Point defects in crystals that contain oxygen and their maximum atomic spin moment and maximum gap near the Fermi level

We calculated the maximum atomic spin moment and maximum gap near the Fermi level of 10 point defects in crystals that contain oxygen with PW91 in SIESTA. The results are collected in the table below. Before these calculations, the structures had been relaxed with r2SCAN, which is a different method.

| crystal | crystal structure | defect | max. spin moment of an atom (μB) | max. gap near the Fermi level (eV) |
|---|---|---|---|---|
| ZrHf2TiO8 | I-4 | Ti vacancy, cell of 47 atoms | 0.75 | 2.438 |
| ZrHfO4 | P-4m2 | Hf vacancy, cell of 23 atoms | 0.75 | 2.622 |
| LaY2AlO6 | R3 | 16.7% N | 0.72 | 2.667 |
| HfO2 | P4_2/nmc | Hf vacancy, cell of 23 atoms | 0.70 | 3.240 |
| AlGa3O6 | R3 | Al vacancy, cell of 39 atoms | 0.52 | 2.966 |
| KPH2SO3 | Cm | H vacancy, cell of 31 atoms | 0.51 | 4.634 |
| Li2GeO3 | Cmc2_1 | F-doped, cell of 36 atoms | 0.38 | 1.984 |
| Si2N2O | Cmc2_1 | B-doped, cell of 30 atoms | 0.27 | 5.149 |
| BPO4 | I-4 | Sn-doped, cell of 30 atoms | 0.17 | 4.569 |
| MgCdSn2O6 | R3 | In-doped, cell of 40 atoms | 0.10 | 1.712 |

Of all crystals in the table, B-doped Si2N2O has the largest maximum gap near the Fermi level and In-doped MgCdSn2O6 the smallest. The maximum atomic spin moment does not follow the maximum gap near the Fermi level in any clear way for these crystals. Although the H vacancy in KPH2SO3 and Sn-doped BPO4 are almost equal in maximum gap near the Fermi level (4.634 eV, 4.569 eV), they differ clearly in maximum atomic spin moment (0.51 μB, 0.17 μB).